The table lists 9 films with (100) faces with their ionisation energy, electron affinity and minimum direct gap, calculated with r2SCAN+D3(BJ) in GPAW. The geometries come from an earlier relaxation with PBE.

| crystal | crystal structure | film | ionisation energy (eV) | electron affinity (eV) | minimum direct gap (eV) |
|---|---|---|---|---|---|
| Ga2O3(100) | C2/m | 12.1 Å | 7.42 | 4.8 | 2.602 |
| SiGeN2O(100) | P2_1 | 9.7 Å | 7.02 | 3.7 | 3.452 |
| CuBiSCl2(100) | Cmcm | 4.0 Å | 6.21 | 4.4 | 1.849 |
| Al2GaP3(100) | I-4m2 | 7.8 Å | 5.93 | 4.2 | 2.066 |
| Al3AsP2(100) | Pmn2_1 | 9.9 Å | 5.87 | 4.6 | 1.450 |
| Al3Ga2As3P2(100) | Imm2 | 8.0 Å | 5.65 | 4.1 | 1.540 |
| Al2GaP2N(100) | I-4m2 | 7.3 Å | 5.20 | 3.9 | 1.262 |
| Ga3Sb2P(100) | I-4m2 | 6.3 Å | 4.82 | 4.7 | 0.462 |
| LiBeAs(100) | P4/nmm | 9.4 Å | 4.41 | 3.0 | 1.735 |

Crystals with a higher ionisation energy mostly have a larger minimum direct gap as well. The tendency does not hold for Al3AsP2(100) and LiBeAs(100). Although Al3AsP2(100) has the higher ionisation energy, 5.87 eV compared with 4.41 eV, its minimum direct gap of 1.450 eV is smaller than the 1.735 eV of LiBeAs(100). Among these crystals, LiBeAs(100) has the lowest ionisation energy, 4.41 eV, while that of Ga2O3(100) is highest, 7.42 eV.